### Crystals of space group P-4m2 that contain tellurium: lattice parameter a and Young's modulus

Listed below are the lattice parameter a and Young's modulus of 6 crystals of space group P-4m2 that contain tellurium, as calculated in SevenNet with SevenNet-0.

| crystal | a (Å) | Young's modulus (GPa) |
|---|---|---|
| CuBiTe2 | 4.542 | 12.9 |
| MgCdTe2 | 4.642 | 29.8 |
| CuPTe2 | 4.657 | 16.9 |
| Th2BiPTe2 | 4.335 | 58.4 |
| CuSbTe2 | 4.493 | 11.7 |
| Cd2TeSe | 4.525 | 26.9 |

Within this table, the lattice parameter a and the Young's modulus show no clear relation to each other. The 3 crystals that contain copper have a mean Young's modulus of 13.8 GPa, against 38.4 GPa for the remaining crystals.